For this report, the density and density of states near the Fermi level of 13 crystals that contain silicon were calculated with MS-B86bl using VASP 6.6.1, and the results are collected in the following table.

| crystal | structure | density (g/cm³) | DOS within 0.2 eV of the Fermi level (states/eV per atom) |
|---|---|---|---|
| PtSi2 | Pnnm | 8.81 | 0.302 |
| NbW2Si6 | C222 | 8.46 | 0.238 |
| ZrTaCo4Si4 | Cmmm | 8.01 | 0.400 |
| Ti2IrSi2 | P4/mbm | 7.81 | 0.480 |
| CoSi | CsCl type | 6.80 | 0.549 |
| PtSi4 | Ccce | 6.76 | 0.090 |
| CoNi2PdSi4 | Pm | 6.58 | 0.247 |
| NbMo2Si6 | C222 | 6.09 | 0.274 |
| Ti2PdSi2 | P4/mbm | 5.80 | 0.501 |
| Ti2RuSi2 | P4/mbm | 5.75 | 0.564 |
| Zn2Si | antifluorite | 5.23 | 0.213 |
| SiSnAs2 | I-42d | 5.12 | 0.082 |
| TiSi2 | Fddd | 4.09 | 0.354 |

At 8.81 g/cm³, the density of PtSi2 is the highest in the table, whereas TiSi2 has the lowest density, with 4.09 g/cm³. Comparing the density with the density of states near the Fermi level, no clear relation between the two can be seen for these crystals.